### Crystals that contain nitrogen: Fermi velocities

We calculate the Fermi velocities of 9 crystals that contain nitrogen with revTPSS, running VASP 6.6.1, and collect the results in this table. The crystal structures come from an earlier relaxation with PBEsol. We derive the mean atomic mass from the chemical formula, not from the calculations.

| crystal | mean Fermi velocity (×10⁵ m/s) | mean atomic mass (u) |
|---|---|---|
| Ni2NCl (P-4m2) | 1.5 | 42 |
| ZrCrCN (P4/mmm) | 3.9 | 42 |
| CrMoN2 (P-3m1) | 4.6 | 44 |
| VMoN2 (P-3m1) | 5.0 | 44 |
| TiTaCN (R3m) | 6.9 | 64 |
| MoN (NiAs type) | 7.2 | 55 |
| Zr2NO (R-3m) | 7.3 | 53 |
| WMoN2 (P-3m1) | 7.5 | 77 |
| Zr2CN (R-3m) | 8.4 | 52 |

As a rule, though not without exceptions, the Fermi velocity is higher where the mean atomic mass is higher. The tendency does not hold for TiTaCN and Zr2CN. Although TiTaCN has a higher mean atomic mass (64 u, against 52 u for Zr2CN), its Fermi velocity of 6.9 ×10⁵ m/s is lower than the 8.4 ×10⁵ m/s of Zr2CN. At 8.4 ×10⁵ m/s, the Fermi velocity of Zr2CN is the highest in the table. Ni2NCl sits at the other end with 1.5 ×10⁵ m/s.